Table of heat capacity at 300 K, elastic constant C44 and Grüneisen parameter for crystals of space group R-3m that contain tellurium

The table lists 10 crystals of space group R-3m that contain tellurium. For each, it gives the heat capacity at 300 K, elastic constant C44 and Grüneisen parameter. All values were calculated with PBEsol in VASP 6.6.1.

```
crystal  isobaric heat capacity at 300 K (J/(K·mol of atoms))  C44 (GPa)  Grüneisen parameter at 300 K
CsYTe2                                                   25.0      20.64                          1.33
RbYTe2                                                   25.0      20.27                          1.36
KYTe2                                                    24.9      20.15                          1.37
LuTlTe2                                                  25.2      31.91                          1.54
YTlTe2                                                   25.1      31.35                          1.56
LiYTe2                                                   24.8      19.42                          1.60
InSbTe2                                                  25.3      42.87                          1.71
TlSbTe2                                                  25.4      34.62                          1.72
SnPbTe2                                                  25.5      48.19                          2.02
AgInTe2                                                  25.9      32.05                          2.25
```

Among these crystals, SnPbTe2 has the highest elastic constant C44. LiYTe2 has the lowest one. There is a trend here. Where the elastic constant C44 is higher, the heat capacity at 300 K is mostly higher as well. An exception is InSbTe2 compared with AgInTe2. Its elastic constant C44 is higher: 42.87 GPa versus 32.05 GPa. Its heat capacity at 300 K is lower: 25.3 J/(K·mol of atoms) versus 25.9 J/(K·mol of atoms). Consider the crystals that contain yttrium. There are 5 of them. On average their elastic constant C44 is 22.37 GPa, against 37.93 GPa for the others.